# Point defects in crystals that contain carbon: calculated maximum shift of a host atom, defect formation energy and density of states near the Fermi level

The table gives the maximum shift of a host atom, defect formation energy and density of states near the Fermi level of 7 point defects in crystals that contain carbon, all of which I computed at the PBEsol level using VASP.

| crystal | crystal structure | defect | max. shift of a host atom (Å) | defect formation energy (eV) | DOS within 0.4 eV of the Fermi level (states/eV per atom) |
|---|---|---|---|---|---|
| GaMo2C | P6_3/mmc | N interstitial, cell of 33 atoms | 0.2 | 0.07 | 0.531 |
| ScNbInC | P-6m2 | C vacancy, cell of 31 atoms | 0.1 | 2.88 | 0.478 |
| NbSiC2 | R3m | Si-on-C antisite (next to 3 Nb and 1 Si), cell of 28 atoms | 0.8 | 1.92 | 0.376 |
| Nb3CN2 | P-6m2 | N vacancy, cell of 23 atoms | 0.0 | 4.14 | 0.362 |
| Ta2NbC3 | P-3m1 | C interstitial, cell of 25 atoms | 0.3 | 5.42 | 0.319 |
| HfTa4C5 | C2/m | O interstitial, cell of 31 atoms | 0.3 | 1.80 | 0.271 |
| Si3Ge3SnC | P3m1 | Ge-on-Sn antisite, cell of 32 atoms | 0.1 | 0.50 | 0.090 |

I find no clear relation between the density of states near the Fermi level and the defect formation energy in this set. The mean defect formation energy is 3.59 eV for the 4 crystals that contain niobium and 0.79 eV for those that do not. I find the highest defect formation energy for the C interstitial in Ta2NbC3 and the lowest for the N interstitial in GaMo2C, at 5.42 eV and 0.07 eV respectively.

The defects are treated as neutral, and each energy assumes that atoms are exchanged with the pure elements.